Crystals that contain nitrogen: calculated shear modulus and mean nearest-neighbour distance

The table below lists the shear modulus and mean nearest-neighbour distance of 8 crystals that contain nitrogen, calculated with PBE in the unnamed code.

```
crystal,shear modulus (GPa),mean nearest-neighbour distance (Å)
Mg4Si3SnN8 (P3m1),71.9,1.84
Ge2SnN4 (Cc),70.2,1.89
InAlN2 (P4/nmm),96.2,2.05
Ta6C2N (P312),142.4,2.18
Sr3Mg3N4 (P2/m),32.2,2.21
TaNb3N4 (C2),237.0,2.22
YSc2N3 (Immm),136.0,2.28
CaCdAg4I2N2 (I4/mmm),14.2,2.51
```

Of all entries, TaNb3N4 has the highest shear modulus at 237.0 GPa, while CaCdAg4I2N2 has the lowest at 14.2 GPa. Sorting by mean nearest-neighbour distance does not bring the shear moduli into any recognisable pattern. For Sr3Mg3N4 and TaNb3N4, mean nearest-neighbour distance is almost identical at 2.21 Å and 2.22 Å, whereas shear modulus differs clearly, at 32.2 GPa and 237.0 GPa.